### Calculated surface energy, work function and density of states near the Fermi level of films that contain arsenic

The table lists the surface energy, work function and density of states near the Fermi level of 11 films that contain arsenic, calculated with PBEsol in VASP.

| crystal | crystal structure | film | surface energy (J/m²) | work function (eV) | DOS within 0.2 eV of the Fermi level (states/eV per atom) |
|---|---|---|---|---|---|
| GaNi2As(100) | Pmn2_1 | 5.1 Å | 1.548 | 4.77 | 0.657 |
| InPt2As(100) | Pmn2_1 | 5.6 Å | 1.247 | 4.75 | 0.511 |
| Ru2AsP(010) | Pmn2_1 | 11.2 Å | 2.110 | 4.67 | 0.810 |
| SrCu2As2(101) | I4/mmm | 3.9 Å | 0.803 | 4.61 | 0.342 |
| In2BAsP2(100) | I-4m2 | 7.6 Å | 0.456 | 4.58 | 0.195 |
| MoAs2(100) | C2/m | 4.0 Å | 1.365 | 4.54 | 0.662 |
| In2SbAs(010) | Cm | 5.7 Å | 0.315 | 4.42 | 0.313 |
| GaIn2AsN2(010) | Imm2 | 5.6 Å | 0.987 | 4.38 | 0.196 |
| LaRu2As2(100) | I4/mmm | 6.3 Å | 1.696 | 4.06 | 0.762 |
| SrAu2As2(100) | P4/nmm | 4.5 Å | 0.583 | 3.94 | 0.436 |
| BaPd2As2(100) | I4/mmm | 6.7 Å | 0.829 | 3.72 | 0.542 |

There is a broad tendency for the density of states near the Fermi level and the surface energy to rise together, with some exceptions. The tendency does not hold for SrAu2As2(100) and GaIn2AsN2(010). Although SrAu2As2(100) has a higher density of states near the Fermi level (0.436 states/eV per atom, against 0.196 states/eV per atom for GaIn2AsN2(010)), its surface energy of 0.583 J/m² is lower than the 0.987 J/m² of GaIn2AsN2(010).

In terms of density of states near the Fermi level, Ru2AsP(010) comes top with 0.810 states/eV per atom and In2BAsP2(100) bottom with 0.195 states/eV per atom. Crystals that contain indium, of which there are 4, have a mean density of states near the Fermi level of 0.304 states/eV per atom. The rest average 0.602 states/eV per atom.